**Table of calculated effective hole mass, effective electron mass and minimum direct gap: crystals of four elements**

This table gives calculated values, not measured ones: the effective hole mass, effective electron mass and minimum direct gap of 8 crystals of four elements, obtained with WC in SIESTA 5.4.2. Before these calculations, we relax all crystal structures with PBE.

| crystal | hole mass (mₑ) | electron mass (mₑ) | minimum direct gap (eV) |
|---|---|---|---|
| Zr2HfSiO8 (I-4) | 2.173 | 2.71 | 4.04 |
| CaCdC2O6 (R-3) | 2.086 | 0.83 | 3.97 |
| Lu2TaNbO8 (P2) | 1.905 | 3.78 | 3.64 |
| ZnCdC2O6 (R-3) | 1.855 | 0.68 | 4.02 |
| Li2TaNbO6 (R-3) | 1.797 | 0.60 | 2.85 |
| LaScAl2O6 (R32) | 0.982 | 2.16 | 3.78 |
| MgZn2CdO4 (P3m1) | 0.511 | 0.14 | 0.49 |
| MgCd2Te2Se (P3m1) | 0.208 | 0.09 | 0.79 |

In general, the minimum direct gap rises with the effective hole mass, although not in every case. CaCdC2O6 departs from this tendency: its effective hole mass is larger than that of ZnCdC2O6 (2.086 mₑ against 1.855 mₑ), yet its minimum direct gap is smaller (3.97 eV against 4.02 eV). Zr2HfSiO8 has the largest minimum direct gap in the table, at 4.04 eV, and MgZn2CdO4 the smallest, at 0.49 eV.